Computed effective hole mass, elastic constant C11 and density of selected crystals of four elements

Calculations with BEEF-vdW in VASP 6.6.1 supplied the effective hole mass, elastic constant C11 and density shown below for 8 crystals of four elements.

| crystal | structure | hole mass (mₑ) | C11 (GPa) | density (g/cm³) |
|---|---|---|---|---|
| Mg2AlAgSe4 | I-42m | 1.67 | 61.7 | 3.91 |
| Mg2Al2Te2S3 | P-3m1 | 0.44 | 81.4 | 3.31 |
| MgSn3C4N8 | R-3m | 0.59 | 83.6 | 3.64 |
| MgSnPbS3 | P3m1 | 0.25 | 88.5 | 5.19 |
| BaYSe2F | P4/mmm | 0.49 | 110.3 | 4.79 |
| GaBAsP | R3m | 0.21 | 184.1 | 4.42 |
| CaBiAsO6 | P312 | 4.11 | 206.9 | 5.60 |
| NbAlPb2O6 | Fm-3m | 0.48 | 250.5 | 8.39 |

- In this table the highest elastic constant C11 belongs to NbAlPb2O6 (250.5 GPa) and the lowest to Mg2AlAgSe4 (61.7 GPa).
- As a rule, though not without exceptions, the crystals whose elastic constant C11 is higher also have the higher density.
- Compared with MgSnPbS3, GaBAsP has the higher elastic constant C11 (184.1 GPa against 88.5 GPa) and yet the lower density (4.42 g/cm³ against 5.19 g/cm³).
- A mean elastic constant C11 of 78.8 GPa is found for the 4 crystals that contain magnesium, and one of 187.9 GPa for the remainder.